We calculated the mean nearest-neighbour distance and surface energy of 8 films with (100) faces with PET-MAD-S 1.6, running UPET 0.3.1, and the values are set out in the table below.

| crystal | crystal structure | film | mean nearest-neighbour distance (Å) | surface energy (J/m²) |
|---|---|---|---|---|
| Sc2GeTe4(100) | I-4m2 | 11.7 Å | 2.804 | 0.19 |
| NbP2(100) | C2/m | 11.6 Å | 2.417 | 2.20 |
| Hf4CdPd(100) | C2/m | 11.8 Å | 2.879 | 2.78 |
| WSiGe(100) | I4mm | 4.9 Å | 2.518 | 2.24 |
| In4CuAg(100) | I422 | 10.2 Å | 2.737 | 0.59 |
| Ca4As2O(100) | I4/mmm | 4.5 Å | 2.562 | 0.81 |
| Ta2AsP(100) | Imm2 | 6.7 Å | 2.476 | 2.54 |
| SiO2(100) | rutile | 12.7 Å | 1.738 | 1.27 |

Across these crystals, the surface energy did not follow the mean nearest-neighbour distance in any recognisable way.